**Calculated elastic constant C13, mean nearest-neighbour distance and elastic constant C12 of crystals of space group P3m1**

Calculated elastic constant C13, mean nearest-neighbour distance and elastic constant C12 are given for 12 crystals of space group P3m1. The calculations used SevenNet-0 and were run in SevenNet.

| crystal | C13 (GPa) | mean nearest-neighbour distance (Å) | C12 (GPa) |
|---|---|---|---|
| Hg6TeSe5 | 31.9 | 2.72 | 37.15 |
| GaIn2As2P | 32.1 | 2.53 | 35.28 |
| Zn6TeSeS4 | 41.5 | 2.40 | 50.17 |
| Al2Ga3InP6 | 48.1 | 2.39 | 53.35 |
| Al6SbN5 | 55.6 | 1.97 | 114.52 |
| CdCu3S4 | 58.5 | 2.29 | 65.70 |
| Ni3Si5Bi | 76.1 | 2.36 | 100.09 |
| GdScO3 | 79.2 | 2.17 | 156.52 |
| Al2GaNi2 | 96.5 | 2.43 | 105.61 |
| B2PN | 102.0 | 1.69 | 270.37 |
| Ti2Si3C5 | 144.5 | 1.93 | 148.36 |
| HfNb2CN2 | 268.7 | 2.23 | 232.45 |

In general, the mean nearest-neighbour distance is smaller where the elastic constant C12 is higher. The relation is a tendency, not a rule. Al2GaNi2 and Al2Ga3InP6 do not follow this tendency. Al2GaNi2 has the higher elastic constant C12 (105.61 GPa against 53.35 GPa), but its mean nearest-neighbour distance (2.43 Å) is larger than that of Al2Ga3InP6 (2.39 Å).

One more exception is given by HfNb2CN2 and Al6SbN5. Although the elastic constant C12 of HfNb2CN2 is higher (232.45 GPa compared with 114.52 GPa), the mean nearest-neighbour distance of HfNb2CN2 is larger (2.23 Å compared with 1.97 Å). Hg6TeSe5 has the largest mean nearest-neighbour distance in this set (2.72 Å). The smallest value is that of B2PN (1.69 Å).